# The maximum atomic spin moment, density and formation energy of crystals of space group Cmmm that contain palladium

Below are 11 crystals of space group Cmmm that contain palladium. For each, the maximum atomic spin moment, density and formation energy were calculated. The calculations used PBEsol in VASP 6.6.1.

\begin{tabular}{lrrr}
\hline
crystal & max. spin moment of an atom (μB) & density (g/cm³) & formation energy (eV/atom) \\
\hline
Ni5Pd2Pt & 0.744 & 12.0 & 0.01 \\
CoPd & 1.887 & 10.8 & 0.06 \\
CoNiPd2 & 1.924 & 10.9 & 0.06 \\
Fe9Pd2Pt & 2.636 & 10.2 & 0.05 \\
Fe2Ni9Pd & 2.801 & 9.5 & -0.04 \\
Fe7PdPt8 & 2.960 & 15.7 & -0.19 \\
MnNi2Pd2Pt3 & 3.432 & 14.9 & -0.10 \\
MnFePdPt & 3.495 & 12.4 & -0.03 \\
Mn3AuPd2 & 3.790 & 10.8 & -0.03 \\
MnPd7 & 3.811 & 11.5 & -0.10 \\
MnPdF4 & 4.190 & 5.0 & -1.70 \\
\hline
\end{tabular}

- MnPdF4 has the largest maximum atomic spin moment in the table, at 4.190 μB. Ni5Pd2Pt has the smallest, at 0.744 μB.
- Where the formation energy is higher, the maximum atomic spin moment is mostly smaller.
- Mn3AuPd2 and Fe7PdPt8 break the tendency. With -0.03 eV/atom, the formation energy of Mn3AuPd2 is higher than the -0.19 eV/atom of Fe7PdPt8. Its maximum atomic spin moment, 3.790 μB, is larger than the 2.960 μB of Fe7PdPt8.